The net spin moments per atom of 14 crystals that contain cobalt appear in the table that follows. They come from calculations with WC, carried out in Quantum ESPRESSO. The crystal structures had been relaxed beforehand with PBE. The mean atomic mass listed here is fixed by the formula and is not part of the computed data.

```
crystal        structure  net moment per atom (μB)  mean atomic mass (u)
CoPt              P4/mmm                     1.172                127.01
Co2Ir               Immm                     0.000                103.36
HfCoNiSi2          I-4m2                     0.057                 70.46
CoNiGe              P3m1                     0.140                 63.42
MnFe2CoNi8          Pmm2                     1.313                 57.93
MnFe2CoNi8          P4mm                     1.285                 57.93
Cr6CoCu            P-6m2                     0.113                 54.31
CoNiSi      half-Heusler                     0.528                 48.57
SrCoO2            P4/mmm                     0.523                 44.64
Al2CoNi           P4/mmm                     0.128                 42.90
Mn3CoSi4              R3                     0.217                 42.01
SrCaCo2O4         P4/mmm                     0.516                 38.70
BeCo2O3             Imm2                     0.000                 29.15
MgCoO2              P3m1                     0.750                 28.81
```

No clear tendency links the mean atomic masses to the net spin moments per atom of these crystals. The mean atomic mass hardly distinguishes BeCo2O3 (29.15 u) from MgCoO2 (28.81 u), yet their net spin moments per atom differ markedly, at 0.000 μB and 0.750 μB. Taking the 3 crystals that contain manganese on their own, we find a mean net spin moment per atom of 0.938 μB. For the remainder the mean is 0.357 μB.

It should be borne in mind that such calculations cannot tell us whether every one of these crystals can be made. Some exist only on paper.